### Computed volume per atom, minimum optical phonon frequency, maximum zone-centre phonon frequency without LO shift and density across crystals that contain nitrogen

The following table gathers 9 crystals that contain nitrogen, together with their volume per atom, minimum optical phonon frequency, maximum zone-centre phonon frequency without LO shift and density as calculated at the MACE-MPA-0 level in MACE.

```
crystal     structure  volume per atom (Å³)  min. optical phonon at Γ (cm⁻¹)  max. phonon at Γ, no LO shift (cm⁻¹)  density (g/cm³)
Zr5CN4           I4/m                 12.37                           144.18                                   510            7.037
ZrTi4N5          R-3m                 10.09                           111.45                                   560            5.806
Y2ScAlN4          R3m                 12.38                           111.17                                   619            5.128
ZrHf2CN2       I4/mmm                 12.02                           106.13                                   484           11.244
TiCr2MoN4        P2/m                  9.06                          -126.70                                   461            6.959
YScGaN3          I4mm                 12.77                          -191.18                                   574            5.324
Cs2Cd3SeN2     P6/mmm                 36.03                          -193.12                                   726            4.091
B4Sb2AsN          R3m                 14.43                          -336.28                                   926            5.406
Y6ScBN8          P2/m                 13.59                          -715.89                                   599            5.354
```

As a rule, though not without exceptions, the crystals whose minimum optical phonon frequency is higher are those whose volume per atom is smaller. Not every pair follows the trend. Compare Zr5CN4 and TiCr2MoN4: the minimum optical phonon frequency is 144.18 cm⁻¹ for Zr5CN4 and -126.70 cm⁻¹ for TiCr2MoN4, while the volume per atom is 12.37 Å³ and 9.06 Å³, so here the volume per atom is larger for the crystal whose minimum optical phonon frequency is higher. A mean minimum optical phonon frequency of 120.59 cm⁻¹ is found for the 3 crystals that contain zirconium, against -242.00 cm⁻¹ for all the others. Where the table gives a negative phonon frequency, the frequency is in fact imaginary, and we take this as a sign that the structure is not stable as it stands.